The table lists band gap and effective hole mass for 6 crystals of space group Cc. I calculated all values with PBEsol in Quantum ESPRESSO.

| crystal | band gap (eV) | hole mass (mₑ) |
|---|---|---|
| Ga3AsP2 | 1.322 | 0.17 |
| SiGeP2O | 1.035 | 0.65 |
| Al2InN3 | 2.004 | 0.69 |
| Si2CSO | 2.648 | 1.55 |
| SrLa2P2Cl2 | 1.028 | 0.68 |
| Ga2S3 | 1.764 | 0.68 |

Si2CSO has the largest effective hole mass in the table, 1.55 mₑ. Ga3AsP2 has the smallest, 0.17 mₑ. Crystals with a larger band gap mostly have a larger effective hole mass too. Ga3AsP2 and SrLa2P2Cl2 go against this. Ga3AsP2 has the larger band gap (1.322 eV against 1.028 eV), yet its effective hole mass is smaller: 0.17 mₑ against 0.68 mₑ. Averaged over the 3 crystals that contain phosphorus, the effective hole mass is 0.50 mₑ. For the others it is 0.97 mₑ.